Maximum atomic spin moment, formation energy and volume per atom for a set of crystals of four elements

Each row of the table below is one of 10 crystals of four elements. The columns give the maximum atomic spin moment, formation energy and volume per atom, which we calculated with PBE+U in VASP 6.6.1.

| crystal | structure | max. spin moment of an atom (μB) | formation energy (eV/atom) | volume per atom (Å³) |
|---|---|---|---|---|
| Sr4TaCrO8 | Cmmm | 2.9 | -3.20 | 14.4 |
| Na2Ti3CrO9 | C2/m | 2.1 | -2.91 | 12.6 |
| BaVBO5 | P3_221 | 0.0 | -2.90 | 14.5 |
| Sr3V2FeO9 | P-3m1 | 4.2 | -2.74 | 12.0 |
| MgMn4CoO8 | F222 | 3.9 | -2.10 | 11.3 |
| Mn2CoPO7 | Cm | 3.9 | -2.03 | 11.7 |
| NaV3Fe4O12 | P-1 | 4.3 | -1.96 | 10.5 |
| V2In2Tl2O7 | P-3m1 | 0.0 | -1.84 | 19.0 |
| ZnCrCdO4 | P4_322 | 2.2 | -1.71 | 12.0 |
| NiBiAsO5 | P-1 | 1.8 | -1.65 | 13.7 |

The maximum atomic spin moment and the volume per atom tended to move in opposite directions. Crystals whose maximum atomic spin moment was larger mostly had a volume per atom that was smaller. The trend did not hold for every pair. Sr4TaCrO8 had the larger maximum atomic spin moment (2.9 μB against 2.1 μB), yet its volume per atom (14.4 Å³) was larger than that of Na2Ti3CrO9 (12.6 Å³).